# Computed band gaps of crystals of space group Cm

Listed are 7 crystals of space group Cm with their band gaps, as calculated in Quantum ESPRESSO with rSCAN. The structures used here came from an earlier relaxation with r2SCAN. Unlike the other columns, the mean atomic mass followed directly from the formula.

```
crystal    band gap (eV)  mean atomic mass (u)
BaSrTi2O6            2.6                  41.7
SiC                  2.4                  20.0
YScAl2N4             1.4                  30.5
Ta3VN4O4             1.4                  59.5
Zn2CdO3              0.6                  48.5
TaW3Mo2              0.0                 154.1
ReW3O12              0.0                  58.1
```

Where the band gap was larger, the mean atomic mass was mostly lower. Against this tendency, Ta3VN4O4 had a larger band gap than Zn2CdO3 (1.4 eV and 0.6 eV) but a higher mean atomic mass (59.5 u and 48.5 u).